For each of 7 crystals of space group Cmc2_1, the table shows the formation energy and density. These are calculated values (optB88-vdW, SIESTA 5.4.2).

```json
[
  {"crystal": "RbNaS3", "formation energy (eV/atom)": -1.0462, "density (g/cm³)": 2.477},
  {"crystal": "RbKS3", "formation energy (eV/atom)": -1.1602, "density (g/cm³)": 2.601},
  {"crystal": "LiSi2N3", "formation energy (eV/atom)": -1.4104, "density (g/cm³)": 2.916},
  {"crystal": "NaSi2N3", "formation energy (eV/atom)": -1.3075, "density (g/cm³)": 3.085},
  {"crystal": "Li2AgI3", "formation energy (eV/atom)": -1.2273, "density (g/cm³)": 4.058},
  {"crystal": "GeSnSe2", "formation energy (eV/atom)": -0.4090, "density (g/cm³)": 5.316},
  {"crystal": "GeSnO2", "formation energy (eV/atom)": -1.2869, "density (g/cm³)": 5.457}
]
```

There is no obvious link between the formation energy and the density here. NaSi2N3 and GeSnO2 have nearly the same formation energy (-1.3075 eV/atom and -1.2869 eV/atom) but clearly different density (3.085 g/cm³ and 5.457 g/cm³).